Young's modulus, mean nearest-neighbour distance and band gap of crystals that contain antimony: calculated values

Below are 9 crystals that contain antimony. Their Young's modulus, mean nearest-neighbour distance and band gap were computed at the PBE+D3(BJ) level with GPAW 26.7.0.

| crystal | structure | Young's modulus (GPa) | mean nearest-neighbour distance (Å) | band gap (eV) |
|---|---|---|---|---|
| Tl2BiSb | P4/mmm | 44 | 3.34 | 0.000 |
| BiSbSe3 | R3m | 64 | 2.86 | 0.000 |
| InSbTeSe2 | R3m | 38 | 2.85 | 0.279 |
| SbAsTeSe2 | R3m | 69 | 2.78 | 0.290 |
| CaMg2Sb2 | P-3m1 | 71 | 2.90 | 0.752 |
| Al3SbAs2 | I-4m2 | 91 | 2.50 | 1.189 |
| AlSb | zinc blende | 75 | 2.66 | 1.235 |
| SbI3 | P-31m | 17 | 3.03 | 1.747 |
| BiSbI6 | R3 | 18 | 3.04 | 2.134 |

Compare any two crystals in the table. In most cases, the one with the larger mean nearest-neighbour distance has the lower Young's modulus. An exception to the trend: Tl2BiSb has a larger mean nearest-neighbour distance than SbI3 (3.34 Å against 3.03 Å), but a higher Young's modulus (44 GPa against 17 GPa). Next, compare CaMg2Sb2 with InSbTeSe2. This comparison also goes against the tendency. The mean nearest-neighbour distance is 2.90 Å for CaMg2Sb2 and 2.85 Å for InSbTeSe2, so the mean nearest-neighbour distance of CaMg2Sb2 is larger. The Young's modulus is 71 GPa for CaMg2Sb2 and 38 GPa for InSbTeSe2. Thus the Young's modulus of CaMg2Sb2 is higher than that of InSbTeSe2.

The band gaps here come from PBE+D3(BJ). Such band gaps are usually smaller than measured ones.